## Table of crystals that contain chlorine with their minimum direct gaps

I calculated the minimum direct gaps for 11 crystals that contain chlorine with LDA (VWN), using FLEUR MaX-R8.1, and put the results in the table below. The atomic positions and cells were relaxed with PBE+D3(BJ) first, and the calculations here were run on those structures. The mean atomic mass is taken from the formula, not from any of the calculations.

\begin{tabular}{lrrr}
\hline
crystal & structure & mean atomic mass (u) & minimum direct gap (eV) \\
\hline
ZrPCl & P3m1 & 52.5 & 1.84 \\
AuBiCl4 & Cmmm & 91.3 & 0.77 \\
CuBiSbCl & P3m1 & 107.4 & 0.50 \\
La2I3Cl3 & Amm2 & 95.6 & 1.77 \\
CaMgCl4 & P2/m & 34.4 & 4.63 \\
AuCl & P4\_2/ncm & 116.2 & 1.71 \\
SnNCl & P3m1 & 56.1 & 0.67 \\
Hf2BrN2Cl & Pmm2 & 83.4 & 1.99 \\
BeCl2 & CdI2 type & 26.6 & 6.07 \\
HgICl & P-4m2 & 121.0 & 0.57 \\
BiClO & P4/nmm & 86.8 & 2.84 \\
\hline
\end{tabular}

As a rule, a higher mean atomic mass goes along with a smaller minimum direct gap in this table, though it doesn't hold for every pair. La2I3Cl3 and SnNCl go against it. The mean atomic mass of La2I3Cl3 is higher than that of SnNCl (95.6 u and 56.1 u), but the minimum direct gap of La2I3Cl3 is larger: 1.77 eV compared with 0.67 eV.

A further case is BiClO versus ZrPCl: with 86.8 u against 52.5 u, BiClO has a higher mean atomic mass, but with 2.84 eV against 1.84 eV, its minimum direct gap is larger. The largest minimum direct gap here belongs to BeCl2, at 6.07 eV. The smallest minimum direct gap belongs to CuBiSbCl, at 0.50 eV.